This table gives band gap and electron affinity for 6 films that contain zinc. None of these values are measured. They come from PBE calculations carried out in SIESTA 5.4.2. Structural relaxation was done beforehand with r2SCAN.

<table>
<tr><th>crystal</th><th>crystal structure</th><th>film</th><th>band gap (eV)</th><th>electron affinity (eV)</th></tr>
<tr><td>ZnHg2TeS2(100)</td><td>Imm2</td><td>6.4 Å</td><td>1.559</td><td>3.97</td></tr>
<tr><td>Zn2SeS(11-20)</td><td>P3m1</td><td>5.8 Å</td><td>2.945</td><td>2.98</td></tr>
<tr><td>Zn5TeSe2S2(100)</td><td>Imm2</td><td>8.0 Å</td><td>1.863</td><td>3.27</td></tr>
<tr><td>MgZn3Cd2O6(10-10)</td><td>P31m</td><td>5.1 Å</td><td>1.501</td><td>4.05</td></tr>
<tr><td>ZnCdSeS(11-20)</td><td>R3m</td><td>8.0 Å</td><td>1.939</td><td>3.93</td></tr>
<tr><td>Zn5Te4Se(11-20)</td><td>R3m</td><td>8.5 Å</td><td>2.029</td><td>3.29</td></tr>
</table>

Looking at the band gap column, the largest value is 2.945 eV for Zn2SeS(11-20) and the smallest is 1.501 eV for MgZn3Cd2O6(10-10). Crystals with a larger electron affinity mostly have a smaller band gap, though this is a tendency and not a strict rule. The trend does not hold for ZnCdSeS(11-20) and Zn5TeSe2S2(100). The electron affinity is 3.93 eV for ZnCdSeS(11-20) and 3.27 eV for Zn5TeSe2S2(100), while the band gap is 1.939 eV and 1.863 eV respectively, so the band gap of ZnCdSeS(11-20) is larger.